The table below gives the defect formation energy, outward shift of the neighbours and maximum shift of a host atom of 10 point defects in crystals that contain selenium, which I calculated with PBEsol in the unnamed plane-wave code.

```
crystal,crystal structure,defect,defect formation energy (eV),mean outward shift of neighbours (Å),max. shift of a host atom (Å)
Ti3Se4,P6_3/m,"Se vacancy (4-fold site), cell of 27 atoms",3.98,0.1,0.09
GaInTeSe,–,"In vacancy, sheet, cell of 35 atoms",2.00,-0.8,1.28
ZnCr2Se2O2,Cm,"Cr vacancy (site 2 of 3), cell of 27 atoms",1.87,0.3,1.07
Cd3Te2Se,C2,"Te-on-Cd antisite (next to 2 Se and 2 Te), cell of 24 atoms",1.72,0.3,1.04
Sc8Se,P-62m,"Sc vacancy (13-fold site), cell of 26 atoms",1.72,0.0,0.19
GaInSe2,–,"Se vacancy (next to 1 Ga and 2 In), sheet, cell of 47 atoms",1.67,-0.1,0.51
Ga2CdSe4,I-4,"Ga-on-Cd antisite, +3% biaxial strain in the (001) plane, cell of 35 atoms",0.97,-0.1,0.10
Zn4SeS3,P-43m,"Se-on-S antisite, cell of 32 atoms",0.35,0.1,0.09
SnPb4Se5,R-3m,"Sn-on-Pb antisite (site 1 of 2), cell of 30 atoms",0.19,-0.1,0.05
FeCu2Se2S,P3m1,"Fe-on-Cu antisite (next to 4 S), cell of 36 atoms",-0.27,0.0,0.08
```

The maximum shift of a host atom ranges from 0.05 Å for the Sn-on-Pb antisite in SnPb4Se5 to 1.28 Å for the In vacancy in GaInTeSe. Crystals with a higher defect formation energy mostly have a larger maximum shift of a host atom as well. The Se vacancy in Ti3Se4 and the Te-on-Cd antisite in Cd3Te2Se go against this: the Se vacancy in Ti3Se4 has the higher defect formation energy of the two (3.98 eV against 1.72 eV), yet its maximum shift of a host atom is smaller (0.09 Å against 1.04 Å).